For 7 crystals that contain nickel, the table gives the formation energy, density and mean nearest-neighbour distance as calculated with LDA. The calculations were run in VASP. I added the mean atomic mass for comparison. It comes from the formula, not from the calculations.

```
crystal             mean atomic mass (u)  formation energy (eV/atom)  density (g/cm³)  mean nearest-neighbour distance (Å)
MnNi3B2C2 (P-6m2)                   34.6                        0.24            7.299                                 1.87
CoNiP2 (P4/mmm)                     44.9                       −0.18            6.870                                 2.40
Ni3PdSiGe3 (Pm)                     66.1                       −0.45            8.306                                 2.33
TaNbNi12Mo2 (Pmm2)                  73.1                       −0.27           10.686                                 2.45
ZrNi2Sb (P6_3/mmc)                  82.6                       −0.64            9.043                                 2.56
MnCoNiW (Fmmm)                      89.1                       −0.05           13.142                                 2.41
HfNi2Sb (Heusler)                  104.4                       −0.46           11.905                                 2.66
```

MnNi3B2C2 has the highest formation energy in the table, 0.24 eV/atom, and ZrNi2Sb the lowest, −0.64 eV/atom. As a rule, a higher formation energy goes with a smaller mean nearest-neighbour distance in this table, with some exceptions. This does not hold for MnCoNiW and Ni3PdSiGe3. Although MnCoNiW has a higher formation energy, −0.05 eV/atom against −0.45 eV/atom, its mean nearest-neighbour distance of 2.41 Å is larger than the 2.33 Å of Ni3PdSiGe3.